## Work function, mean nearest-neighbour distance and density of states near the Fermi level in single layers

The table lists the calculated work function, mean nearest-neighbour distance and density of states near the Fermi level of 11 single layers, obtained with PBE+D3(BJ) in VASP.

```
crystal   work function (eV)  mean nearest-neighbour distance (Å)  DOS within 0.2 eV of the Fermi level (states/eV per atom)
La2TeI2                 3.80                               3.1962                                                      0.496
HfTe3                   4.64                               2.8862                                                      0.336
YCl                     4.77                               2.7661                                                      1.578
TiSnSe3S                5.64                               2.5415                                                      0.201
TiMoSe4                 5.55                               2.5344                                                      0.548
WMoTe2S2                4.76                               2.5312                                                      0.345
HfNbS4                  5.35                               2.4908                                                      0.410
Nb3Cl8                  4.57                               2.4758                                                      0.480
Mg3CuCl8                6.80                               2.4567                                                      0.398
TiMoS4                  6.09                               2.4027                                                      0.545
Mn2FeO6                 7.25                               1.9048                                                      0.546
```

Mean nearest-neighbour distance and work function tend to move in opposite directions, a larger mean nearest-neighbour distance mostly going with a smaller work function. Although the mean nearest-neighbour distance of TiSnSe3S is larger than that of Nb3Cl8 (2.5415 Å against 2.4758 Å), its work function is larger (5.64 eV against 4.57 eV). The mean nearest-neighbour distance of HfNbS4 (2.4908 Å) is close to that of Mg3CuCl8 (2.4567 Å), while the work function is 5.35 eV and 6.80 eV respectively.